**Films with (11-20) faces: calculated net spin moment per atom, density of states near the Fermi level and surface energy**

This table gathers calculated values of net spin moment per atom, density of states near the Fermi level and surface energy for 8 films with (11-20) faces. The calculations used PBEsol and were run in GPAW.

<table>
<tr><th>crystal</th><th>crystal structure</th><th>film</th><th>net moment per atom (μB)</th><th>DOS within 0.2 eV of the Fermi level (states/eV per atom)</th><th>surface energy (J/m²)</th></tr>
<tr><td>ZnCrTe2(11-20)</td><td>R-3m</td><td>3.9 Å</td><td>1.0</td><td>0.40</td><td>0.476</td></tr>
<tr><td>V2Te2S(11-20)</td><td>P-6m2</td><td>5.6 Å</td><td>0.0</td><td>0.63</td><td>0.617</td></tr>
<tr><td>CaMn2Sb2(11-20)</td><td>P-3m1</td><td>8.3 Å</td><td>1.4</td><td>0.92</td><td>0.742</td></tr>
<tr><td>MnAsO3(11-20)</td><td>R3m</td><td>5.5 Å</td><td>0.8</td><td>0.08</td><td>0.793</td></tr>
<tr><td>VFe2N3(11-20)</td><td>P3m1</td><td>6.0 Å</td><td>0.1</td><td>0.80</td><td>1.763</td></tr>
<tr><td>NiPd(11-20)</td><td>R-3m</td><td>9.3 Å</td><td>0.5</td><td>1.60</td><td>2.062</td></tr>
<tr><td>CoCuPt(11-20)</td><td>P3m1</td><td>4.0 Å</td><td>0.8</td><td>1.27</td><td>2.238</td></tr>
<tr><td>AlCo(11-20)</td><td>WC type</td><td>4.1 Å</td><td>0.4</td><td>1.30</td><td>2.334</td></tr>
</table>

The surface energy and the density of states near the Fermi level broadly rise together: where the surface energy is higher, the density of states near the Fermi level is mostly higher. An exception appears for MnAsO3(11-20) and V2Te2S(11-20), where MnAsO3(11-20) has the higher surface energy (0.793 J/m² against 0.617 J/m²) but a lower density of states near the Fermi level (0.08 states/eV per atom against 0.63 states/eV per atom). The surface energy is highest for AlCo(11-20) (2.334 J/m²) and lowest for ZnCrTe2(11-20) (0.476 J/m²).